# Crystals of four elements and their calculated elastic constant C11 and mean nearest-neighbour distance

The following table summarises the elastic constant C11 and mean nearest-neighbour distance of 12 crystals of four elements, each calculated with MACE-MPA-0 as implemented in MACE 0.3.16.

| crystal | C11 (GPa) | mean nearest-neighbour distance (Å) |
|---|---|---|
| Hf2SiGeO8 (I-4) | 411 | 1.801 |
| BaTaPO2 (P4/mmm) | 218 | 2.359 |
| YPbPSe (P4/mmm) | 105 | 2.965 |
| Sc4Cu3AgO8 (R-3m) | 197 | 1.953 |
| Li4In2CoCu (R3m) | 98 | 2.695 |
| Ca2TiReO6 (Fm-3m) | 342 | 2.119 |
| Mg2HfSiO6 (R3) | 319 | 1.896 |
| ScFeAu2O4 (P-3m1) | 175 | 2.080 |
| Zn2AlGa3O8 (R-3m) | 293 | 1.972 |
| Mn2CoCuGe2 (P-6m2) | 237 | 2.470 |
| BeGeAsP (R3m) | 136 | 2.247 |
| Sc2GaInO6 (R3) | 281 | 2.041 |

Looking down the table, one sees that the elastic constant C11 mostly runs opposite to the mean nearest-neighbour distance: crystals with a larger mean nearest-neighbour distance usually have a lower elastic constant C11. Ca2TiReO6 is an exception to this trend: its mean nearest-neighbour distance is larger than that of Sc4Cu3AgO8 (2.119 Å against 1.953 Å), yet its elastic constant C11 is higher (342 GPa against 197 GPa). Of all entries, Hf2SiGeO8 shows the highest elastic constant C11, at 411 GPa, while Li4In2CoCu shows the lowest elastic constant C11, at 98 GPa. Although the mean nearest-neighbour distance of Ca2TiReO6 (2.119 Å) is close to that of ScFeAu2O4 (2.080 Å), the two differ clearly in elastic constant C11, with 342 GPa and 175 GPa. For the 8 crystals that contain oxygen, the mean elastic constant C11 comes to 280 GPa. The other crystals give a mean of 144 GPa.